Using SIESTA with AM05, we calculated the maximum atomic spin moment, volume per atom and formation energy of 18 crystals of two elements, and the results are collected in the table.

```
crystal,structure,max. spin moment of an atom (μB),volume per atom (Å³),formation energy (eV/atom)
AgRu,P4/mmm,0.000,14.96,0.6663
CoAu,R-3m,1.738,14.06,0.3979
NiAu,R-3m,0.358,13.89,0.2522
Co3Au,Cu3Au type,1.638,12.04,0.2329
CoNi,CsCl type,1.635,10.58,0.1678
Ni3Au,Cu3Au type,0.506,11.98,0.1440
FeNi2,cubic Laves,2.829,11.13,0.1258
FePd,CsCl type,3.036,13.46,0.1152
Fe2Pt,P-3m1,2.766,12.92,0.0310
Ni2Pt,P-3m1,0.735,12.19,0.0284
FePt,CsCl type,2.991,13.69,-0.0115
NiPt,R-3m,0.735,12.93,-0.0250
FeNi2,I4/mmm,2.482,10.58,-0.0469
FeNi2,Cmmm,2.616,10.62,-0.0638
MnSe,zinc blende,4.552,25.22,-0.1037
VTe,Cmcm,2.238,21.19,-0.1156
Co3Si2,P-6m2,0.357,11.45,-0.4363
CoSi,CsCl type,0.390,10.41,-0.5749
```

Among all entries, MnSe shows the largest maximum atomic spin moment (4.552 μB) and AgRu the smallest (0.000 μB). Comparing maximum atomic spin moment with formation energy across the entries reveals no clear pattern. NiAu and Co3Si2 have nearly the same maximum atomic spin moment (0.358 μB and 0.357 μB) but clearly different formation energy: 0.2522 eV/atom against -0.4363 eV/atom.